## Calculated ionisation energy, minimum direct gap and electron affinity of films with (0001) faces

The ionisation energy, minimum direct gap and electron affinity of 10 films with (0001) faces follow, all computed in CP2K 2026.2 with LDA.

```
crystal           crystal structure                     film  ionisation energy (eV)  minimum direct gap (eV)  electron affinity (eV)
Y2O3(0001)                     R-3c                   10.0 Å                     3.8                     2.62                    1.31
SiGe(0001)                    P-6m2         12.9 Å, H-capped                     3.9                     0.92                    3.25
Cu6Ag2SeO3(0001)                  –  12 Å, Se at the surface                     5.1                     0.97                    4.13
Si15Sb2N18(0001)                  –   7 Å, Sb at the surface                     5.5                     1.40                    4.08
Cu3AgO2(0001)                     –   12 Å, O at the surface                     5.6                     0.83                    4.79
La2O3(0001)                   P-3m1                    6.0 Å                     5.9                     3.93                    2.06
Si3N4(0001)                  P6_3/m                    7.3 Å                     6.1                     1.95                    4.25
MgSnO3(0001)                    R-3                    9.4 Å                     6.2                     3.16                    3.06
Al5GaO9(0001)                     –  13 Å, Ga at the surface                     6.8                     4.10                    2.66
Al2O3(0001)                       –  13 Å, Al at the surface                     7.0                     5.26                    1.75
```

As a rule, where the minimum direct gap is larger, the electron affinity is smaller. Exceptions exist, among them Si3N4(0001) and SiGe(0001). The minimum direct gap of Si3N4(0001) is larger (1.95 eV versus 0.92 eV), while its electron affinity is larger (4.25 eV versus 3.25 eV).

The electron affinity ranges from 1.31 eV for Y2O3(0001) to 4.79 eV for Cu3AgO2(0001). The 7 crystals that contain oxygen have a mean electron affinity of 2.82 eV, the rest 3.86 eV.